### Computed ionisation energy, electron affinity and minimum direct gap for films with (010) faces

For 14 films with (010) faces, we calculated the ionisation energy, electron affinity and minimum direct gap with rev-vdW-DF2, using CP2K. The results are collected in the table below. All structures were taken from an earlier relaxation with r2SCAN.

```
crystal	crystal structure	film	ionisation energy (eV)	electron affinity (eV)	minimum direct gap (eV)
Y2Si2O7(010)	P2_1/c	10.8 Å	6.61	2.592	4.017
MgSiN2(010)	Pna2_1	16.2 Å	5.74	2.739	3.224
Sr3As4(010)	Fdd2	13.3 Å	3.52	2.862	0.727
Sc3In2N5(010)	Immm	9.1 Å	4.26	2.985	1.272
Al2GaAsP2(010)	Imm2	3.9 Å	5.88	3.825	2.057
ScAl5N6(010)	C2/m	13.2 Å	4.83	3.839	0.989
GaAlN2(010)	Cm	4.7 Å	5.58	4.012	1.572
LiInSe2(010)	Pna2_1	4.2 Å	6.29	4.110	2.234
Al4GaSb5(010)	Imm2	10.9 Å	4.86	4.243	1.138
AlGa3PN3(010)	Cm	5.0 Å	5.55	4.259	1.292
GaIn2AsP2(010)	Imm2	18.4 Å	5.08	4.436	0.644
BaTiAg2S4(010)	I222	10.5 Å	5.61	4.820	0.790
RuPSe(010)	P2_1/c	5.9 Å	5.08	4.859	0.284
TaTlS3(010)	Pnma	5.2 Å	6.32	5.047	1.280
```

As a rule, though not a strict one, the minimum direct gap increases along with the ionisation energy. Compare GaIn2AsP2(010) and Sc3In2N5(010). GaIn2AsP2(010) has the higher ionisation energy, 5.08 eV against 4.26 eV, yet the minimum direct gap of GaIn2AsP2(010), at 0.644 eV, is smaller than the 1.272 eV of Sc3In2N5(010). Of all the entries, Y2Si2O7(010) reaches the highest ionisation energy (6.61 eV), while Sr3As4(010) has the lowest ionisation energy (3.52 eV).